# Point defects in crystals that contain tellurium: gap between filled and empty levels and defect formation energy

For 8 point defects in crystals that contain tellurium, the gap between filled and empty levels and defect formation energy were calculated with rev-vdW-DF2 using VASP. The results are collected in the following table.

```json
[
  {"crystal": "MoTeSe", "crystal structure": "P-3m1", "defect": "Te-on-Se antisite, +1.2% biaxial strain in the (0001) plane, cell of 24 atoms", "gap between filled and empty levels (eV)": 0.398, "defect formation energy (eV)": 0.52},
  {"crystal": "Mo2TeSeS2", "crystal structure": "P3m1", "defect": "Te-on-S antisite (site 2 of 2), cell of 24 atoms", "gap between filled and empty levels (eV)": 0.377, "defect formation energy (eV)": 1.28},
  {"crystal": "In2TeSe", "crystal structure": "P3m1", "defect": "Se vacancy (site 1 of 2), cell of 31 atoms", "gap between filled and empty levels (eV)": 0.202, "defect formation energy (eV)": 2.44},
  {"crystal": "GeSb2Te3Se", "crystal structure": "R3m", "defect": "Se vacancy, cell of 27 atoms", "gap between filled and empty levels (eV)": 0.164, "defect formation energy (eV)": 1.55},
  {"crystal": "Mo2Te3Se", "crystal structure": "P3m1", "defect": "Li interstitial, cell of 25 atoms", "gap between filled and empty levels (eV)": 0.000, "defect formation energy (eV)": -0.30},
  {"crystal": "WMoTe4", "crystal structure": "P-6m2", "defect": "W vacancy, cell of 23 atoms", "gap between filled and empty levels (eV)": 0.000, "defect formation energy (eV)": 2.36},
  {"crystal": "WMoTeSe3", "crystal structure": "P3m1", "defect": "W vacancy, cell of 23 atoms", "gap between filled and empty levels (eV)": 0.000, "defect formation energy (eV)": 2.97},
  {"crystal": "GeSb4Te7", "crystal structure": "P-3m1", "defect": "Sb-on-Te antisite (site 2 of 4), cell of 36 atoms", "gap between filled and empty levels (eV)": 0.000, "defect formation energy (eV)": 0.45}
]
```

Within this set, the defect formation energy shows no evident dependence on the gap between filled and empty levels.